Using VASP, the onset of strong absorption and density were calculated at the r2SCAN level for 7 crystals that contain copper, and the values are summarised in the following table.

```
crystal	structure	onset of absorption above 10 per μm (eV)	density (g/cm³)
CuBS2	I-42d	3.23	4.092
AlCuS2	P1	2.99	3.491
CuBSeS	I2_12_12_1	2.94	4.994
ScCuS2	I-42d	2.12	3.428
GaInCu2S4	I-42m	2.11	4.605
AlGaCu2Se4	I-4	2.09	5.157
ZnCu2GeSe4	I-42m	1.25	5.536
```

A higher onset of strong absorption is, on the whole, accompanied by a lower density. CuBS2 and ScCuS2 depart from this pattern: with 3.23 eV against 2.12 eV, CuBS2 has the higher onset of strong absorption, yet its density of 4.092 g/cm³ is higher than the 3.428 g/cm³ found for ScCuS2. The mean density is 5.229 g/cm³ for the 3 crystals that contain selenium and 3.904 g/cm³ for those that do not.